# Calculated densities of states near the Fermi level of crystals that contain palladium

For 9 crystals that contain palladium, the densities of states near the Fermi level were computed with PBEsol in FLEUR, and the results appear in the table. Before these calculations, the crystal structures had been relaxed with PBE. The mean atomic mass in the table was not a result of the calculations. It followed directly from the chemical formula.

| crystal | structure | DOS within 0.2 eV of the Fermi level (states/eV per atom) | mean atomic mass (u) |
|---|---|---|---|
| PdReAs | P-62m | 0.785 | 122.5 |
| LiY3Hg2Pd2 | R-3m | 0.778 | 111.0 |
| MnPd3 | Cu3Au type | 0.988 | 93.5 |
| Ti2Pd3 | Cmcm | 0.827 | 83.0 |
| NiPdAs | P-62m | 0.692 | 80.0 |
| CaPd2Ge2 | I4/mmm | 0.523 | 79.6 |
| CoNiPd2Ge4 | Pm | 0.335 | 77.6 |
| Pd4Si3Ge | R3 | 0.304 | 72.8 |
| PdPtSi4 | R-3m | 0.460 | 69.0 |

The mean atomic mass and the density of states near the Fermi level tended to go up together in this table. A counterexample came from PdReAs and MnPd3: with 122.5 u the mean atomic mass of PdReAs was higher than the 93.5 u of MnPd3, but its density of states near the Fermi level of 0.785 states/eV per atom was lower than 0.988 states/eV per atom. A similar departure appeared when LiY3Hg2Pd2 was set beside Ti2Pd3. Although the mean atomic mass of LiY3Hg2Pd2 was higher, at 111.0 u to 83.0 u, its density of states near the Fermi level was lower, at 0.778 states/eV per atom against 0.827 states/eV per atom.